Calculation setup: PBE, code VASP 6.6.1. The table gives distance to the site's neighbours and gap between filled and empty levels for 7 germanium-doped crystals that contain oxygen.

| crystal | crystal structure | defect | mean distance to neighbours (Å) | gap between filled and empty levels (eV) |
|---|---|---|---|---|
| ScBO3 | R-3c | Ge-doped, cell of 40 atoms | 1.8143 | 0.5 |
| KBe2BO3F2 | R32 | Ge-doped, cell of 36 atoms | 1.7817 | 1.0 |
| NaMgBO3 | C2/c | Ge-doped, cell of 36 atoms | 1.7704 | 0.7 |
| Zn3GaInO6 | R3m | Ge-doped, cell of 44 atoms | 2.0154 | 0.0 |
| TaInO4 | Cmmm | Ge-doped, +2% biaxial strain in the (100) plane, cell of 24 atoms | 2.1269 | 0.0 |
| AlCuO2 | R-3m | Ge-doped, cell of 28 atoms | 1.9578 | 0.0 |
| La2AlGaO6 | R-3 | Ge-doped, cell of 40 atoms | 2.0751 | 0.1 |

Of all entries, Ge-doped TaInO4 has the largest distance to the site's neighbours, at 2.1269 Å. Ge-doped NaMgBO3 has the smallest, at 1.7704 Å. Crystals with a larger gap between filled and empty levels tend to have a smaller distance to the site's neighbours, though not without exceptions. Ge-doped La2AlGaO6 goes against this: its gap between filled and empty levels is larger than that of Ge-doped AlCuO2 (0.1 eV against 0.0 eV), yet its distance to the site's neighbours is larger (2.0751 Å against 1.9578 Å). Splitting the table, the 3 crystals that contain boron average 1.7888 Å in distance to the site's neighbours, against 2.0438 Å for all others.